Results for films with (001) faces: work function and density of states near the Fermi level

The table lists work function and density of states near the Fermi level for 13 films with (001) faces. All values were calculated with PW91 in Quantum ESPRESSO. The crystal structures were relaxed beforehand with PBE.

\begin{tabular}{lrrrr}
\hline
crystal & crystal structure & film & work function (eV) & DOS within 0.2 eV of the Fermi level (states/eV per atom) \\
\hline
HfNbC2(001) & – & 9 Å, Hf at the surface & 3.5 & 0.277 \\
HfN(001) & rock salt & 11.3 Å & 2.3 & 0.323 \\
LuTiN2(001) & – & 10 Å, Ti at the surface & 3.4 & 0.326 \\
GaAu(001) & – & 13 Å, Ga at the surface & 4.3 & 0.334 \\
Cu(001) & – & 11 Å, Cu at the surface & 4.5 & 0.336 \\
Au3Sn8Bi4(001) & – & 10 Å, Bi at the surface & 3.9 & 0.381 \\
Cu2Pd(001) & – & 11 Å, Pd at the surface & 5.2 & 0.518 \\
TiCu2W(001) & – & 12 Å, W at the surface & 5.0 & 0.915 \\
Na(001) & Pm-3n & 4.1 Å & 2.6 & 0.983 \\
LaGa2Bi3(001) & – & 10 Å, Ga at the surface & 4.7 & 1.069 \\
TiCu(001) & – & 12 Å, Ti at the surface & 4.2 & 1.150 \\
HfTiMo2(001) & – & 10 Å, Hf at the surface & 3.4 & 1.182 \\
TiMo(001) & – & 10 Å, Ti at the surface & 3.5 & 1.346 \\
\hline
\end{tabular}

In this table the density of states near the Fermi level and the work function show no clear relation. TiMo(001) and HfNbC2(001) mark the two ends of the density of states near the Fermi level range. The value is 1.346 states/eV per atom for TiMo(001) and 0.277 states/eV per atom for HfNbC2(001). Mean density of states near the Fermi level: 0.984 states/eV per atom for the 5 crystals that contain titanium, 0.528 states/eV per atom for the rest.